**The gap between filled and empty levels and maximum atomic spin moment of point defects in crystals that contain silicon from calculation**

I ran LAK calculations in VASP 6.6.1 for 13 point defects in crystals that contain silicon, and the table gives their gap between filled and empty levels and maximum atomic spin moment. The geometries come from a prior relaxation carried out with r2SCAN.

<table>
<tr><th>crystal</th><th>crystal structure</th><th>defect</th><th>gap between filled and empty levels (eV)</th><th>max. spin moment of an atom (μB)</th></tr>
<tr><td>MgSiAs2</td><td>I-42d</td><td>Mg-on-Si antisite, cell of 32 atoms</td><td>0.000</td><td>0.15</td></tr>
<tr><td>Si3GeO8</td><td>C2</td><td>Al-doped, cell of 24 atoms</td><td>0.089</td><td>0.17</td></tr>
<tr><td>Si2N2O</td><td>Cmc2_1</td><td>N vacancy, cell of 29 atoms</td><td>1.600</td><td>0.20</td></tr>
<tr><td>Si2Ge3SnN8</td><td>Pm</td><td>N vacancy (site 1 of 8), cell of 27 atoms</td><td>0.152</td><td>0.20</td></tr>
<tr><td>Si2GeN4</td><td>Pm</td><td>Sb-doped, cell of 28 atoms</td><td>1.196</td><td>0.22</td></tr>
<tr><td>Mg4Si2GeSnN8</td><td>P1</td><td>Sb-doped, cell of 32 atoms</td><td>0.383</td><td>0.25</td></tr>
<tr><td>Si3Ge3N8</td><td>C2</td><td>N vacancy (site 4 of 4), cell of 27 atoms</td><td>0.715</td><td>0.25</td></tr>
<tr><td>SiC</td><td>R3m</td><td>Si vacancy (site 2 of 5), cell of 69 atoms</td><td>0.000</td><td>0.38</td></tr>
<tr><td>Li2SiO3</td><td>Cmc2_1</td><td>B-doped, cell of 36 atoms</td><td>1.069</td><td>0.42</td></tr>
<tr><td>SiO2</td><td>P3_221</td><td>Cd-doped, cell of 54 atoms</td><td>0.349</td><td>0.43</td></tr>
<tr><td>SiGe2Sn3N8</td><td>Imm2</td><td>N interstitial, cell of 29 atoms</td><td>0.364</td><td>0.45</td></tr>
<tr><td>Si2GeSnO8</td><td>Cmm2</td><td>Si vacancy (site 2 of 2), cell of 23 atoms</td><td>0.000</td><td>0.56</td></tr>
<tr><td>TiSiO4</td><td>F-43m</td><td>Nb-doped, cell of 24 atoms</td><td>0.000</td><td>0.63</td></tr>
</table>

There is no clear trend linking the gap between filled and empty levels to the maximum atomic spin moment in these results. The largest maximum atomic spin moment in the table belongs to Nb-doped TiSiO4 (0.63 μB), the smallest to the Mg-on-Si antisite in MgSiAs2 (0.15 μB).